This table gathers the maximum zone-centre phonon frequency without LO shift, minimum optical phonon frequency and mean nearest-neighbour distance of 10 crystals of space group Imm2, all computed at the r2SCAN level with the unnamed plane-wave code.

```
crystal     max. phonon at Γ, no LO shift (cm⁻¹)  min. optical phonon at Γ (cm⁻¹)  mean nearest-neighbour distance (Å)
TaNbN2                                       596                            194.2                               2.2175
MgHg2S3                                      346                             25.4                               2.4878
Al2Ga3Sb5                                    321                             51.4                               2.6588
Cd2HgS3                                      288                             30.5                               2.5479
MgCdHg3Te5                                   261                             18.0                               2.8285
Ga2InAs3                                     260                             63.4                               2.4806
MgCd2Te3                                     248                             37.5                               2.8112
Zn2CdSe3                                     216                             51.2                               2.4835
In5Sb3As2                                    213                             38.5                               2.7088
Cd2HgTe3                                     149                             24.9                               2.8399
```

Broadly speaking, minimum optical phonon frequency and mean nearest-neighbour distance move in opposite directions in this table. One departure from the rule concerns In5Sb3As2 and MgHg2S3. Although In5Sb3As2 has the higher minimum optical phonon frequency (38.5 cm⁻¹, compared with 25.4 cm⁻¹), its mean nearest-neighbour distance of 2.7088 Å is larger than the 2.4878 Å of MgHg2S3. The mean nearest-neighbour distance ranges from 2.2175 Å for TaNbN2 to 2.8399 Å for Cd2HgTe3.